Surface energy and minimum direct gap for films that contain oxygen

For each of 9 films that contain oxygen, the surface energy and minimum direct gap were calculated using PBEsol as implemented in GPAW with local orbitals, and the results are collected in the following table.

| crystal | crystal structure | film | surface energy (J/m²) | minimum direct gap (eV) |
|---|---|---|---|---|
| InCu3O2(0001) | R-3m | 13.0 Å | 0.195 | 0.324 |
| ScInO3(100) | C2/m | 23.0 Å | 1.118 | 2.140 |
| HfO2(100) | P4_2/nmc | 10.7 Å | 1.619 | 3.688 |
| HfTiO4(010) | P2_1/m | 5.8 Å | 0.489 | 4.045 |
| TiSiN2O(010) | Cc | 8.7 Å | 1.598 | 1.724 |
| ZnO(10-10) | wurtzite | 14.0 Å | 1.166 | 0.798 |
| SiGeO4(010) | Pc | 14.1 Å | 1.572 | 3.132 |
| SiO2(100) | P2_1 | 13.1 Å | 1.804 | 1.698 |
| In2O3(0001) | R-3c | 4.9 Å | 1.417 | 1.245 |

We find no consistent trend linking the surface energy to the minimum direct gap among the entries listed. The 3 crystals that contain indium have a mean minimum direct gap of 1.236 eV, compared with 2.514 eV for the remainder. The values of minimum direct gap span the interval between 0.324 eV, for InCu3O2(0001), and 4.045 eV, for HfTiO4(010).